For 15 crystals of space group P3m1 I computed the formation energy, effective hole mass, volume per atom and effective electron mass with r2SCAN in the unnamed code. The table gives the results.

| crystal | formation energy (eV/atom) | hole mass (mₑ) | volume per atom (Å³) | electron mass (mₑ) |
|---|---|---|---|---|
| MgZnCdO3 | -1.85 | 1.053 | 13.17 | 0.27 |
| Zn2CdO3 | -1.44 | 0.483 | 13.17 | 0.12 |
| Al3Ga2BN6 | -1.06 | 0.776 | 10.03 | 0.34 |
| Zn5CdSe2S4 | -0.90 | 0.410 | 21.52 | 0.17 |
| Zn3CdSe2S2 | -0.87 | 0.363 | 22.50 | 0.15 |
| Zn3Cd3Se2S4 | -0.85 | 0.406 | 23.50 | 0.15 |
| ScGa5N6 | -0.82 | 0.587 | 11.87 | 0.21 |
| YAlBN3 | -0.81 | 0.936 | 11.25 | 0.26 |
| MgZn3Te2Se2 | -0.77 | 0.339 | 26.69 | 0.14 |
| Zn3HgSeS3 | -0.74 | 0.412 | 21.85 | 0.14 |
| Cd5HgSe3S3 | -0.70 | 0.246 | 27.18 | 0.09 |
| Zn3CdTe3Se | -0.58 | 0.307 | 28.67 | 0.13 |
| Al2InAsP2 | -0.57 | 0.291 | 22.98 | 0.35 |
| ZnCd3Te4 | -0.55 | 0.253 | 33.58 | 0.10 |
| AuBS2 | 0.07 | 0.735 | 16.21 | 0.30 |

As a tendency, the crystals whose volume per atom is larger have a smaller effective hole mass. MgZnCdO3 and Al3Ga2BN6 go against this. MgZnCdO3 has the larger volume per atom of the two (13.17 Å³ against 10.03 Å³), but its effective hole mass of 1.053 mₑ is larger than the 0.776 mₑ of Al3Ga2BN6. I find a further exception in Al2InAsP2 and MgZn3Te2Se2. For Al2InAsP2 I get a volume per atom of 22.98 Å³ and an effective hole mass of 0.291 mₑ, whereas MgZn3Te2Se2, with the larger volume per atom of 26.69 Å³, has an effective hole mass of 0.339 mₑ, which is larger. At the top of the range in volume per atom is ZnCd3Te4 with 33.58 Å³, at the bottom Al3Ga2BN6 with 10.03 Å³.